Calculated minimum direct gap, formation energy and mean nearest-neighbour distance of crystals of space group C2/m

SIESTA calculations with LDA gave the minimum direct gap, formation energy and mean nearest-neighbour distance of the 13 crystals of space group C2/m tabulated below. Mean atomic mass is derived from composition and is not a calculated result.

| crystal | mean atomic mass (u) | minimum direct gap (eV) | formation energy (eV/atom) | mean nearest-neighbour distance (Å) |
|---|---|---|---|---|
| YNbO4 | 41 | 3.805 | -3.51 | 1.960 |
| LiZr2BiO6 | 49 | 2.595 | -2.86 | 2.008 |
| HfCdO3 | 68 | 2.616 | -2.82 | 2.037 |
| SrW2O6 | 61 | 1.211 | -2.81 | 1.961 |
| Ge2OF5 | 32 | 3.588 | -2.42 | 1.841 |
| YSc2InN4 | 44 | 1.237 | -1.88 | 2.256 |
| AlGa2Ag3O6 | 49 | 1.227 | -1.86 | 1.960 |
| In2Ge2O7 | 44 | 1.931 | -1.84 | 1.827 |
| Mo2Se3S | 77 | 1.266 | -0.81 | 2.457 |
| WMoSe4 | 99 | 1.280 | -0.61 | 2.530 |
| PtSnS4 | 74 | 1.126 | -0.60 | 2.417 |
| Li2P3 | 21 | 0.708 | -0.34 | 2.273 |
| Ge4Te3Se | 94 | 0.242 | -0.15 | 2.870 |

The minimum direct gap is largest for YNbO4 and smallest for Ge4Te3Se, at 3.805 eV and 0.242 eV. Where the minimum direct gap is larger, the formation energy is mostly lower. In2Ge2O7 and SrW2O6 run against the tendency. In2Ge2O7 has the larger minimum direct gap, 1.931 eV against 1.211 eV, yet the higher formation energy, -1.84 eV/atom against -2.81 eV/atom. Calculations of this kind do not show whether all of these crystals can be made. Some exist only on paper.